Films that contain niobium and their calculated surface energy and mean nearest-neighbour distance

The table below lists the surface energy and mean nearest-neighbour distance of 19 films that contain niobium, as calculated with PBE in Quantum ESPRESSO.

```
crystal          crystal structure    film  surface energy (J/m²)  mean nearest-neighbour distance (Å)
NbAl(11-20)                WC type   8.8 Å                  1.821                                 2.77
NbAs2(100)                    C2/m  16.4 Å                  1.415                                 2.64
TiNbGe4(110)                  F222   6.6 Å                  1.282                                 2.56
HfNbCN(11-20)                  R3m   4.8 Å                  2.935                                 2.16
NbN(10-10)               NiAs type   7.7 Å                  2.152                                 2.16
TaNb2CN2(001)                 Immm   4.7 Å                  1.749                                 2.14
Nb2CN(100)                    Imm2   6.0 Å                  2.659                                 2.11
Zr2Ti2NbN5(100)               C2/m  13.6 Å                  2.504                                 2.10
NbWCN(11-20)                  P3m1   5.9 Å                  3.144                                 2.09
Ta2NbV2C5(010)                Immm   4.4 Å                  1.521                                 2.09
Nb2MoCN2(11-20)              P-6m2   4.4 Å                  2.645                                 2.09
Ti3NbN4(110)                P4/mmm   8.6 Å                  1.177                                 2.07
ZrTiNb2N4(010)                C2/m   6.3 Å                  2.480                                 2.06
Nb2VN3(100)                 Pmn2_1   5.8 Å                  2.771                                 2.04
TiNbB2(100)                 Pmn2_1   4.6 Å                  3.258                                 2.04
Sr2TiNbO6(100)                I4/m   5.6 Å                  1.014                                 2.00
NbVN2(11-20)                  P3m1   7.8 Å                  1.352                                 1.91
TiNbO4(100)                  I-4m2   3.9 Å                  0.482                                 1.88
NbAlO4(100)                   C2/m  11.7 Å                  1.338                                 1.87
```

For these crystals, knowing the surface energy tells us little about the mean nearest-neighbour distance.